The table below gives the defect formation energy and maximum shift of a host atom of 11 point defects in crystals that contain tin, calculated with r2SCAN+rVV10 in VASP 6.6.1.

```
crystal    crystal structure                                                       defect  defect formation energy (eV)  max. shift of a host atom (Å)
Ge7SnSe7S                 Pm                            Ge interstitial, cell of 33 atoms                           1.8                           1.27
ZrSnS4                  P2/m          S vacancy (next to 2 Sn and 1 Zr), cell of 23 atoms                           1.7                           0.44
NbW2SnS8               P-6m2             Sn-on-S antisite (site 1 of 4), cell of 36 atoms                           3.1                           0.41
PtSnSe4                 P2/m  Pt-on-Se antisite (next to 2 Pt and 1 Sn), cell of 24 atoms                           1.5                           0.27
PtSnSe2S2                 Pm  Pt-on-Se antisite (next to 2 Pt and 1 Sn), cell of 24 atoms                           1.5                           0.22
SnO                   P4/nmm                                 Sn vacancy, cell of 31 atoms                          −1.0                           0.20
Si2GeSn                P-4m2                          Si-on-Sn antisite, cell of 32 atoms                          −0.3                           0.18
MgSnTeS                  R3m                           S-on-Te antisite, cell of 28 atoms                          −0.7                           0.15
SnSb2Te4                R-3m                   Te vacancy (3-fold site), cell of 27 atoms                           1.8                           0.12
GeSnO2                P4/nmm                   O vacancy (next to 4 Ge), cell of 31 atoms                           4.4                           0.08
Hf2SiSnO8              I-4m2            Sn-on-Hf antisite (8-fold site), cell of 24 atoms                           6.7                           0.05
```

The highest defect formation energy belongs to the Sn-on-Hf antisite in Hf2SiSnO8 (6.7 eV), and the lowest defect formation energy to the Sn vacancy in SnO (−1.0 eV). As far as this table shows, the defect formation energy gives no clear indication of the maximum shift of a host atom. Of the crystals in the table, 3 contain oxygen. Their mean defect formation energy is 3.4 eV, while that of the others is 1.3 eV. The defect energies are for neutral defects, with atoms exchanged with the pure elements.